### Computed volume per atom, Fermi velocity and density across crystals of space group P4/mmm

For this exercise we computed the volume per atom, Fermi velocity and density of 13 crystals of space group P4/mmm with PBE, using Quantum ESPRESSO 7.5, and collected the results in the following table. Unlike the other columns, the mean atomic mass was not calculated but simply follows from the formula of each crystal.

| crystal | volume per atom (Å³) | mean Fermi velocity (×10⁵ m/s) | density (g/cm³) | mean atomic mass (u) |
|---|---|---|---|---|
| LiCuF2 | 11.1 | 2.028 | 4.073 | 27 |
| V2PC | 11.5 | 4.011 | 5.226 | 36 |
| ZrWC2 | 11.5 | 7.323 | 10.765 | 75 |
| HfNbCN | 11.5 | 7.662 | 10.705 | 74 |
| Al2CoNi | 11.9 | 4.232 | 5.993 | 43 |
| Ti2PN | 12.7 | 5.184 | 4.606 | 35 |
| CuMo | 13.8 | 5.550 | 9.581 | 80 |
| PtWMo2 | 15.6 | 5.843 | 15.146 | 143 |
| KCuF2 | 15.8 | 1.562 | 3.707 | 35 |
| ZrPdSi2 | 15.9 | 5.315 | 6.626 | 63 |
| TaAl | 16.8 | 5.714 | 10.289 | 104 |
| MgCuPI | 21.0 | 4.229 | 4.861 | 61 |
| LiInSe2 | 22.0 | 2.902 | 5.271 | 70 |

There is a general tendency in the table for the density to increase as the Fermi velocity increases. Not every pair follows the trend. Compare Ti2PN and LiInSe2: the Fermi velocity is 5.184 ×10⁵ m/s for Ti2PN and 2.902 ×10⁵ m/s for LiInSe2, while the density is 4.606 g/cm³ and 5.271 g/cm³, so here the density is lower for the crystal whose Fermi velocity is higher. A mean Fermi velocity of 6.332 ×10⁵ m/s is found for the 3 crystals that contain carbon, against 4.256 ×10⁵ m/s for all the others.